The table below listed the volume per atom, elastic constant C13 and elastic constant C12 of 6 crystals of two elements, all calculated with WC in SIESTA.

| crystal | structure | volume per atom (Å³) | C13 (GPa) | C12 (GPa) |
|---|---|---|---|---|
| SrO | NiAs type | 16.491 | 34 | 73.5 |
| LuMg2 | P6_3/mmc | 24.545 | 25 | 37.3 |
| MgZn | P4/mmm | 17.079 | 51 | 44.2 |
| NbP | I4_1md | 15.714 | 134 | 164.5 |
| Si3Ge | P-4m2 | 21.036 | 56 | 29.3 |
| ZnO | P4_2/mnm | 12.348 | 124 | 109.5 |

When the crystals were compared by volume per atom and by elastic constant C12, a larger volume per atom was mostly matched by a lower elastic constant C12. This did not hold for LuMg2 and Si3Ge. Although the volume per atom was larger for LuMg2 (24.545 Å³) than for Si3Ge (21.036 Å³), the elastic constant C12 of LuMg2 (37.3 GPa) was higher than that of Si3Ge (29.3 GPa). Of all entries, LuMg2 had the largest volume per atom (24.545 Å³) and ZnO the smallest volume per atom (12.348 Å³).